## Numerical results for carbon interstitials in crystals that contain nickel: defect formation energy and maximum shift of a host atom

This table contains 10 carbon interstitials in crystals that contain nickel. For each, the defect formation energy and maximum shift of a host atom were calculated with MACE-MPA-0 in MACE.

| crystal | crystal structure | defect | defect formation energy (eV) | max. shift of a host atom (Å) |
|---|---|---|---|---|
| CoNi2S4 | spinel | C interstitial, cell of 29 atoms | 2.7 | 1.232 |
| NiGe2 | fluorite | C interstitial, cell of 25 atoms | 3.3 | 0.663 |
| NiSi2 | fluorite | C interstitial, cell of 25 atoms | 2.9 | 0.595 |
| Fe2CoNiB2 | Fmm2 | C interstitial, cell of 37 atoms | 2.6 | 0.423 |
| Al6Co3NiRu2 | Pmmm | C interstitial, cell of 25 atoms | 2.4 | 0.374 |
| CoNiB2 | Amm2 | C interstitial, cell of 25 atoms | 3.4 | 0.291 |
| Ni3PtSi4 | Pm | C interstitial, cell of 33 atoms | 2.4 | 0.203 |
| AlNi | R-3m | C interstitial, cell of 33 atoms | 1.4 | 0.172 |
| Al7Ni | I4/mmm | C interstitial, cell of 33 atoms | 0.9 | 0.104 |
| MnNi3 | Cu3Au type | C interstitial, cell of 33 atoms | 0.1 | 0.069 |

The maximum shift of a host atom ranges from 0.069 Å for the C interstitial in MnNi3 to 1.232 Å for the C interstitial in CoNi2S4. Crystals with a larger maximum shift of a host atom tend to have a higher defect formation energy. Compared with the C interstitial in CoNiB2, the C interstitial in CoNi2S4 has a larger maximum shift of a host atom (1.232 Å against 0.291 Å) but a defect formation energy that is lower (2.7 eV against 3.4 eV). This pair runs against the tendency. Defect energies are given for neutral defects, with atoms exchanged with the pure elements.